Calculated values (SevenNet-0, SevenNet) of the volume per atom and density are tabulated for 11 crystals that contain hafnium. The mean atomic mass requires no calculation beyond the formula.

```
crystal    structure  mean atomic mass (u)  volume per atom (Å³)  density (g/cm³)
HfSi4C5          I-4                    35                 11.42             5.10
Zr2HfTiO8      P-4m2                    45                 11.19             6.64
HfGe2SnO8       Cmmm                    48                 11.17             7.07
HfTi2WO8        C2/m                    49                 11.69             6.94
Hf3SiO8         C2/m                    58                 11.47             8.34
HfGeO3          Amm2                    60                 14.04             7.08
HfTaNb2C4      P-6m2                    74                 13.71             8.98
HfTiO           P2/m                    81                 13.66             9.82
Hf2NbWC4        C2/m                    85                 11.67            12.12
HfN          WC type                    96                 11.99            13.34
Hf5CuSn3    P6_3/mcm                   146                 20.63            11.73
```

The mean atomic mass and the volume per atom tend to increase together. An exception is Hf2NbWC4: its mean atomic mass is higher than that of HfGeO3 (85 u against 60 u), yet its volume per atom is smaller (11.67 Å³ against 14.04 Å³). The tendency is also not followed by HfGe2SnO8 when compared with HfSi4C5. Although a higher mean atomic mass is recorded for HfGe2SnO8 (48 u, against 35 u for HfSi4C5), its volume per atom of 11.17 Å³ is smaller than that of HfSi4C5, which is 11.42 Å³. Of all entries, the volume per atom is largest for Hf5CuSn3, at 20.63 Å³, and smallest for HfGe2SnO8, at 11.17 Å³.